**Crystals that contain cobalt: bulk modulus, degree of spin polarisation near the Fermi level and Poisson's ratio**

Using PBEsol as implemented in Quantum ESPRESSO 7.5, the bulk modulus, degree of spin polarisation near the Fermi level and Poisson's ratio were calculated for 11 crystals that contain cobalt. The results are shown below.

```
crystal                   bulk modulus (GPa)  degree of spin polarisation (%)  Poisson's ratio
CoCu (P4/nmm)                         196.93                            60.61           0.3189
MnCo2Si (Heusler)                     246.15                            98.16           0.2913
CdCoO2 (P4/mmm)                       167.66                            98.65           0.3949
CoNiSi (half-Heusler)                 173.85                            64.88           0.4443
Co3Au (Cu3Au type)                    212.53                            74.53           0.2820
HfCoSi (half-Heusler)                 168.21                            26.77           0.3622
MnCoS (half-Heusler)                  163.69                            99.53           0.4438
KCoF3 (cubic perovskite)               84.21                            99.99           0.3330
AlCoCu (half-Heusler)                 141.93                            38.84           0.4603
CoH (rock salt)                       237.75                            56.35           0.2689
Co3PbN (Pm-3m)                        168.81                            21.33           0.3104
```

Of the crystals in the table, AlCoCu has the highest Poisson's ratio, 0.4603, and CoH the lowest, 0.2689. Here the Poisson's ratio and the bulk modulus tend to move in opposite directions. Not every pair follows this. Although CoNiSi has a higher Poisson's ratio than KCoF3 (0.4443 against 0.3330), its bulk modulus is higher (173.85 GPa against 84.21 GPa).